Crystals of space group C2: density, mean nearest-neighbour distance and formation energy

Each of the 7 crystals of space group C2 in the table was calculated with PBE in CP2K, and the table gives the resulting density, mean nearest-neighbour distance and formation energy.

| crystal | density (g/cm³) | mean nearest-neighbour distance (Å) | formation energy (eV/atom) |
|---|---|---|---|
| Na2AlGaSi4O12 | 3.5 | 1.7367 | -2.5517 |
| Sn2TeS3 | 3.8 | 2.5149 | -0.2360 |
| Ga2In4As5P | 5.1 | 2.5699 | -0.2733 |
| Lu2Y2S3O3 | 5.5 | 2.2801 | -2.7063 |
| HfTiO4 | 6.3 | 1.9433 | -3.3019 |
| Al5In3As2P6 | 3.6 | 2.4440 | -0.4777 |
| SiO2 | 1.9 | 1.6297 | -2.8068 |

As a rule, though not without exceptions, the mean nearest-neighbour distance is larger for crystals whose formation energy is higher. A departure from this pattern is seen for Na2AlGaSi4O12 and Lu2Y2S3O3. Their formation energies are -2.5517 eV/atom and -2.7063 eV/atom, so Na2AlGaSi4O12 has the higher formation energy, but the mean nearest-neighbour distances are 1.7367 Å and 2.2801 Å, so the mean nearest-neighbour distance of Na2AlGaSi4O12 is smaller. Averaged over the 4 crystals that contain oxygen, the formation energy is -2.8417 eV/atom, while the remaining crystals average -0.3290 eV/atom. In formation energy, the table spans from HfTiO4, at -3.3019 eV/atom, up to Sn2TeS3, at -0.2360 eV/atom.